The table lists the ionisation energy, electron affinity and minimum direct gap of 11 films that contain boron, all calculated with HSE06@PBE in GPAW 26.7.0. r2SCAN supplies the relaxed structures on which these calculations rest.

```
crystal        crystal structure    film  ionisation energy (eV)  electron affinity (eV)  minimum direct gap (eV)
Al2B3As5(100)                 C2   8.2 Å                     4.9                     3.6                    1.255
RbBSe3(001)               P2_1/c   8.9 Å                     5.2                     2.5                    2.715
B2PN(11-20)                  R3m   8.6 Å                     5.3                     4.1                    1.986
BP(10-10)               wurtzite  16.5 Å                     5.3                     4.1                    2.184
AlBPN(11-20)                P3m1   9.5 Å                     5.5                     3.1                    2.408
GaBP2(11-20)                 R3m   7.1 Å                     5.8                     4.3                    1.844
GaBN2(11-20)                P3m1   7.2 Å                     6.1                     2.8                    3.294
AlB2N3(010)                   Cc   8.0 Å                     6.1                     2.4                    3.875
BSbO4(100)                   I-4   4.8 Å                     7.5                     2.1                    5.381
BN(110)              zinc blende  15.3 Å                     7.6                     3.6                    4.628
NaBF4(001)                  Cmcm  10.4 Å                    11.1                     1.1                   10.311
```

The ionisation energy is highest for NaBF4(001) and lowest for Al2B3As5(100): 11.1 eV against 4.9 eV. Crystals with a larger minimum direct gap mostly have a higher ionisation energy as well. RbBSe3(001) and GaBP2(11-20) break the tendency. The minimum direct gap is larger for RbBSe3(001) (2.715 eV, against 1.844 eV), while the ionisation energy is lower for RbBSe3(001) (5.2 eV, against 5.8 eV).